Values of minimum direct gaps for 12 crystals of space group R3m. They were calculated in VASP with HSE06. Unlike the other columns, the mean atomic mass is derived from the formula.

| crystal | minimum direct gap (eV) | mean atomic mass (u) |
|---|---|---|
| CsNO3 | 5.27 | 38.98 |
| ZnSe | 2.38 | 72.18 |
| ScCdPS | 3.10 | 55.10 |
| CuSiPS | 1.87 | 38.67 |
| AgSbSeS | 1.31 | 85.17 |
| ZnGaAsS | 1.87 | 60.52 |
| ZnHg2PbSe4 | 0.88 | 123.71 |
| ZnHg2PbTe4 | 0.84 | 148.02 |
| MgCdO2 | 2.18 | 42.18 |
| MgCdTe2 | 2.16 | 97.98 |
| Zn2Cd2SeS3 | 2.20 | 66.34 |
| ZnHg2PbS4 | 1.35 | 100.25 |

The mean atomic mass mostly runs against the minimum direct gap. A larger minimum direct gap tends to mean a lower mean atomic mass. An example that breaks the trend is ZnSe, whose minimum direct gap of 2.38 eV is larger than the 1.87 eV of CuSiPS, but whose mean atomic mass of 72.18 u is higher than the 38.67 u of CuSiPS. Mean minimum direct gap: 1.02 eV for the 3 crystals that contain lead, 2.48 eV for the rest. Makeability is not shown here. Some entries are crystals that exist only on paper.